# Point defects in crystals that contain tantalum: maximum atomic spin moment and gap between filled and empty levels

So what's in the table: 6 point defects in crystals that contain tantalum, with maximum atomic spin moment and gap between filled and empty levels for each, worked out using PBEsol in VASP.

```
crystal,crystal structure,defect,max. spin moment of an atom (μB),gap between filled and empty levels (eV)
ScTaO4,P2/c,12.5% Ir,1.06,0.039
Ta3VO10,Pm,2.5% N,0.50,0.405
Y2TaNbO8,P2,6.25% N,0.45,0.394
Ta2O5,C2/c,10% N,0.45,0.000
Ba2TaAlO6,P4/mmm,"Al vacancy, cell of 39 atoms",0.29,0.000
Li2TaNbO6,R3,"Zr-doped, cell of 40 atoms",0.07,0.000
```

There's a general trend here: the larger the maximum atomic spin moment, the larger the gap between filled and empty levels, more or less. It doesn't hold for ScTaO4 with 12.5% Ir compared with Ta3VO10 with 2.5% N. Its maximum atomic spin moment is larger (1.06 μB against 0.50 μB), yet its gap between filled and empty levels, at 0.039 eV, is smaller than that of Ta3VO10 with 2.5% N, at 0.405 eV.